Here 10 crystals that contain zinc are compared by their linear thermal expansion coefficient at 300 K, Grüneisen parameter and Young's modulus, each value calculated with LDA as implemented in VASP.

```
crystal	structure	linear thermal expansion at 300 K (×10⁻⁶/K)	Grüneisen parameter at 300 K	Young's modulus (GPa)
ZnCdTe2	P-4m2	6.3	0.7	50.99
ZnGeN2	R-3m	11.7	2.3	286.82
Zn3BeSe4	P-43m	6.8	0.8	89.28
LiZnN	half-Heusler	12.3	1.5	245.44
ZnBe3Se4	P-43m	6.8	0.9	118.46
ZnSe	wurtzite	6.5	0.8	79.61
MgZnTe2	P-4m2	5.5	0.6	44.85
ZnBeSe2	P-4m2	7.0	0.9	104.00
CdZnS2	P-4m2	4.7	0.6	68.95
ZnSe	zinc blende	6.7	0.8	81.81
```

If the rows are compared pairwise, the one with the larger Grüneisen parameter usually also has the higher Young's modulus. Compare ZnCdTe2 with CdZnS2. With 0.7 against 0.6, ZnCdTe2 has the larger Grüneisen parameter, and still its Young's modulus is lower: 50.99 GPa against 68.95 GPa. The Young's modulus ranges from 44.85 GPa for MgZnTe2 up to 286.82 GPa for ZnGeN2.